### Computed minimum direct gaps for crystals of two elements

For 15 crystals of two elements, we calculated the minimum direct gaps with G0W0@PBE, using VASP. The results are collected in the table below. We used structures that had previously been relaxed with PBE. The mean atomic mass needs no calculation beyond the formula of each crystal.

| crystal | minimum direct gap (eV) | mean atomic mass (u) |
|---|---|---|
| BeO (rock salt) | 10.902 | 13 |
| MgF2 (Pa-3) | 10.860 | 21 |
| SiO2 (I-42d) | 8.848 | 20 |
| SiO2 (P4_2/mnm) | 7.817 | 20 |
| BeS (zinc blende) | 7.161 | 21 |
| ZnF2 (rutile) | 6.982 | 34 |
| HfO2 (Pca2_1) | 6.223 | 70 |
| ZrO2 (rutile) | 5.082 | 41 |
| TiO2 (I4_1/amd) | 3.851 | 27 |
| MgTe (zinc blende) | 3.576 | 76 |
| GeO2 (P4_2/mnm) | 2.939 | 35 |
| TiO2 (fluorite) | 2.803 | 27 |
| ZnSe (wurtzite) | 2.142 | 72 |
| InBr (CsCl type) | 1.892 | 97 |
| CdSe (zinc blende) | 1.114 | 96 |

BeO has the largest minimum direct gap in the table, at 10.902 eV, and CdSe has the smallest minimum direct gap, at 1.114 eV. On the whole, the mean atomic mass falls as the minimum direct gap rises. HfO2 and TiO2 (fluorite) run against this pattern. HfO2 has the larger minimum direct gap (6.223 eV vs. 2.803 eV), and still its mean atomic mass, 70 u, is higher than the 27 u found for TiO2 (fluorite).